Crystals of three elements: cohesive energies

This table holds calculated cohesive energies for 15 crystals of three elements. The method was RPA@HF, and the program was VASP. The crystal structures were relaxed beforehand with r2SCAN. The column of mean atomic mass needs no calculation. The formula fixes it.

```json
[
  {"crystal": "LiInTe2 (P3m1)", "mean atomic mass (u)": 94.24, "cohesive energy (eV/atom)": 2.516},
  {"crystal": "SnSeS (I2_12_12_1)", "mean atomic mass (u)": 76.58, "cohesive energy (eV/atom)": 2.979},
  {"crystal": "In2TeS4 (I4/m)", "mean atomic mass (u)": 69.35, "cohesive energy (eV/atom)": 2.845},
  {"crystal": "AgGaS2 (P3m1)", "mean atomic mass (u)": 60.43, "cohesive energy (eV/atom)": 3.052},
  {"crystal": "AgAsN2 (I-42d)", "mean atomic mass (u)": 52.70, "cohesive energy (eV/atom)": 2.827},
  {"crystal": "AlCuS2 (R-3m)", "mean atomic mass (u)": 38.66, "cohesive energy (eV/atom)": 3.811},
  {"crystal": "Be4Se3O (P-43m)", "mean atomic mass (u)": 36.12, "cohesive energy (eV/atom)": 4.128},
  {"crystal": "Si4SnC5 (P3m1)", "mean atomic mass (u)": 29.11, "cohesive energy (eV/atom)": 5.633},
  {"crystal": "Li9SbAs2 (Immm)", "mean atomic mass (u)": 27.84, "cohesive energy (eV/atom)": 2.422},
  {"crystal": "Mg2AsN3 (Cmc2_1)", "mean atomic mass (u)": 27.59, "cohesive energy (eV/atom)": 3.709},
  {"crystal": "LiGaO2 (R3m)", "mean atomic mass (u)": 27.17, "cohesive energy (eV/atom)": 4.181},
  {"crystal": "Ca2MgO3 (P-3m1)", "mean atomic mass (u)": 25.41, "cohesive energy (eV/atom)": 5.021},
  {"crystal": "Si4GeC5 (P3m1)", "mean atomic mass (u)": 24.50, "cohesive energy (eV/atom)": 5.878},
  {"crystal": "LiBS2 (I-42d)", "mean atomic mass (u)": 20.47, "cohesive energy (eV/atom)": 4.069},
  {"crystal": "LiAlO2 (I-42d)", "mean atomic mass (u)": 16.48, "cohesive energy (eV/atom)": 5.358}
]
```

Top of the range in cohesive energy: Si4GeC5, 5.878 eV/atom. Bottom: Li9SbAs2, 2.422 eV/atom. A higher mean atomic mass usually goes with a lower cohesive energy in this table. The trend fails for AgGaS2 against Li9SbAs2. Mean atomic mass: 60.43 u and 27.84 u. Cohesive energy: 3.052 eV/atom and 2.422 eV/atom. The cohesive energy of AgGaS2 is higher despite the higher mean atomic mass. Mean cohesive energy: 2.986 eV/atom for the 3 crystals that contain arsenic, 4.123 eV/atom for the others.